## Crystals that contain zirconium: minimum direct gaps

Values of minimum direct gaps for 8 crystals that contain zirconium are given below. They were calculated with GPAW at the TASK level. Structures were taken from an earlier relaxation with PBE. Mean atomic mass comes from the chemical formula, not from the calculations.

| crystal | structure | minimum direct gap (eV) | mean atomic mass (u) |
|---|---|---|---|
| ZrCoBi | half-Heusler | 1.994 | 119.7 |
| ZrCoSb | half-Heusler | 2.088 | 90.6 |
| ZrCoP | half-Heusler | 2.420 | 60.4 |
| ZrPtSi | half-Heusler | 2.467 | 104.8 |
| Zr2TiSiO8 | Cmm2 | 3.023 | 32.2 |
| BaZrO3 | cubic perovskite | 4.582 | 55.3 |
| ZrO2 | P2_1/c | 4.894 | 41.1 |
| ZrO2 | I4_1/amd | 5.344 | 41.1 |

ZrO2 (I4_1/amd) has the largest minimum direct gap in the table, at 5.344 eV. ZrCoBi has the smallest, at 1.994 eV. A higher mean atomic mass tends to go with a smaller minimum direct gap. This is a tendency, not a strict rule. An exception: ZrO2 (P2_1/c) has a higher mean atomic mass than Zr2TiSiO8 (41.1 u against 32.2 u), yet its minimum direct gap of 4.894 eV is larger than the 3.023 eV of Zr2TiSiO8.